Calculations with r2SCAN+D4, run in VASP 6.6.1, supply the maximum gap near the Fermi level and maximum atomic spin moment of the 6 point defects in crystals that contain zinc in the table. We take the geometries from an earlier relaxation with r2SCAN.

```json
[
  {"crystal": "MgZn3O4", "crystal structure": "P3m1", "defect": "Cu-doped, cell of 32 atoms", "max. gap near the Fermi level (eV)": 0.53, "max. spin moment of an atom (μB)": 0.68},
  {"crystal": "ZnSiO3", "crystal structure": "Imm2", "defect": "16.7% N", "max. gap near the Fermi level (eV)": 1.56, "max. spin moment of an atom (μB)": 0.54},
  {"crystal": "MgZnO2", "crystal structure": "R-3m", "defect": "F interstitial, cell of 29 atoms", "max. gap near the Fermi level (eV)": 1.92, "max. spin moment of an atom (μB)": 0.45},
  {"crystal": "Mg2Zn2CdO5", "crystal structure": "Cm", "defect": "Zn vacancy (site 1 of 2), cell of 29 atoms", "max. gap near the Fermi level (eV)": 1.70, "max. spin moment of an atom (μB)": 0.37},
  {"crystal": "Mg4ZnCdO6", "crystal structure": "Pm", "defect": "Mg vacancy (site 2 of 4), cell of 23 atoms", "max. gap near the Fermi level (eV)": 2.76, "max. spin moment of an atom (μB)": 0.36},
  {"crystal": "InGaZnO4", "crystal structure": "R3m", "defect": "Sr-doped, cell of 28 atoms", "max. gap near the Fermi level (eV)": 1.91, "max. spin moment of an atom (μB)": 0.08}
]
```

Cu-doped MgZn3O4 has the largest maximum atomic spin moment in the table, 0.68 μB, and Sr-doped InGaZnO4 the smallest, 0.08 μB. The maximum gap near the Fermi level and the maximum atomic spin moment mostly move in opposite directions in this table. The F interstitial in MgZnO2 and the Zn vacancy in Mg2Zn2CdO5 run against this trend: the F interstitial in MgZnO2 has the larger maximum gap near the Fermi level (1.92 eV against 1.70 eV), yet its maximum atomic spin moment is larger, 0.45 μB against 0.37 μB. The F interstitial in MgZnO2 and Sr-doped InGaZnO4 have nearly the same maximum gap near the Fermi level, 1.92 eV and 1.91 eV, but their maximum atomic spin moment differs clearly: 0.45 μB against 0.08 μB.